The table below lists density, bulk modulus and formation energy for 8 crystals that contain tellurium. These are calculated values, obtained with PBEsol using VASP 6.6.1. The mean atomic mass in the table is not a calculated result. It follows directly from the formula.

| crystal | structure | density (g/cm³) | bulk modulus (GPa) | formation energy (eV/atom) | mean atomic mass (u) |
|---|---|---|---|---|---|
| HgZnTe2 | P4/mmm | 8.6 | 62.16 | -0.09 | 130 |
| BaPdTe | I4_1md | 7.3 | 60.39 | -1.20 | 124 |
| MgCd3Te4 | Cm | 5.3 | 39.92 | -0.48 | 109 |
| MnFeTe2 | P-3m1 | 8.1 | 77.53 | -0.04 | 91 |
| Zn4Te3Se | Amm2 | 5.7 | 53.32 | -0.45 | 90 |
| AlCuTe2 | P3m1 | 5.3 | 55.01 | -0.21 | 86 |
| Li2Al3AgTe6 | P31m | 5.1 | 43.56 | -0.46 | 81 |
| Na4Ag4Te2SeS | I4mm | 5.5 | 38.02 | -0.54 | 74 |

The bulk modulus and the density broadly move together here. A higher bulk modulus usually means a higher density, though not in every case. An example that does not fit is Li2Al3AgTe6 against Na4Ag4Te2SeS: 43.56 GPa against 38.02 GPa in bulk modulus, but 5.1 g/cm³ against 5.5 g/cm³ in density, so the density of Li2Al3AgTe6 is lower. Looking at the density, the range runs from 5.1 g/cm³ for Li2Al3AgTe6 up to 8.6 g/cm³ for HgZnTe2.